The change in volume per atom and distance to the site's neighbours of point defects in crystals that contain molybdenum

The change in volume per atom and distance to the site's neighbours of 14 point defects in crystals that contain molybdenum were calculated with r2SCAN by means of VASP. The values are reported in the table below.

| crystal | crystal structure | defect | change in volume (%) | mean distance to neighbours (Å) |
|---|---|---|---|---|
| Nb2W2Mo | I4/mmm | 10% Hf | 0.521 | 2.83 |
| Al5Mo | P6_322 | Zn-doped, cell of 36 atoms | -0.189 | 2.76 |
| NbMo | Cmm2 | 16.7% W | -0.851 | 2.76 |
| ReMo3 | P4/mmm | 8.33% Ta | 0.765 | 2.74 |
| MoSi2 | P6_222 | Re-doped, cell of 27 atoms | -0.227 | 2.61 |
| W2MoSi6 | C222 | V-doped, cell of 36 atoms | -0.511 | 2.58 |
| WMo2Si6 | C222 | V-doped, cell of 36 atoms | -0.538 | 2.58 |
| Mo5Si3 | I4/mcm | 5% V | -0.653 | 2.50 |
| MoB2 | P6/mmm | Ta-doped, cell of 24 atoms | 0.627 | 2.42 |
| TaW2MoN4 | Amm2 | 25% C | 0.490 | 2.20 |
| TiMoN2 | P-6 | 11.1% Nb | 0.448 | 2.15 |
| NbVMoO8 | Cm | 12.5% F | 1.720 | 2.09 |
| WMoO6 | P4/nmm | Ta-doped, cell of 32 atoms | 0.840 | 1.93 |
| Sr2NiMoO6 | I4/m | 8.33% N | -1.035 | 1.83 |

The largest distance to the site's neighbours in the table is found for Nb2W2Mo with 10% Hf (2.83 Å), and the smallest distance to the site's neighbours for Sr2NiMoO6 with 8.33% N (1.83 Å). When the entries are compared, no systematic connection is found between the distance to the site's neighbours and the change in volume per atom. A mean distance to the site's neighbours of 1.95 Å is obtained for the 3 crystals that contain oxygen, as compared with 2.56 Å for the others. Although NbMo with 16.7% W and ReMo3 with 8.33% Ta hardly differ in the distance to the site's neighbours, at 2.76 Å and 2.74 Å, a clear difference is seen in the change in volume per atom, at -0.851 % and 0.765 %.